Listed below are 10 crystals of space group Pm that contain oxygen together with their Young's modulus and bulk modulus, each obtained from a MACE-MPA-0 calculation in MACE 0.3.16.

```
crystal     Young's modulus (GPa)  bulk modulus (GPa)
MgZn2CuO4                      89               122.5
ZrHfTiVO8                      53                88.2
Cd2SeSO8                       61                53.2
Hf2WMoO10                      33                26.5
La3TiO6                        99               110.1
HfTi2VO8                       64               103.6
TaNb2SbO10                    164               161.2
Be2AlGa3O8                    148               142.0
IrRu2MoO8                     196               227.1
Mg3CdHg4O8                     55                65.2
```

Of the crystals listed, IrRu2MoO8 has the highest Young's modulus, at 196 GPa, and Hf2WMoO10 the lowest Young's modulus, at 33 GPa. Crystals with a higher Young's modulus tend, on the whole, to have a higher bulk modulus as well.

One departure from the trend involves Cd2SeSO8 and ZrHfTiVO8. The Young's modulus is 61 GPa for Cd2SeSO8 and 53 GPa for ZrHfTiVO8, whereas the bulk modulus is 53.2 GPa and 88.2 GPa respectively, so the bulk modulus of Cd2SeSO8 is lower despite its higher Young's modulus. Among the crystals that contain hafnium, 3 in all, the mean Young's modulus comes to 50 GPa, whereas the other entries give a mean of 116 GPa.

It should be borne in mind that some of these crystals exist only on paper, as calculations such as these cannot establish whether each can be made.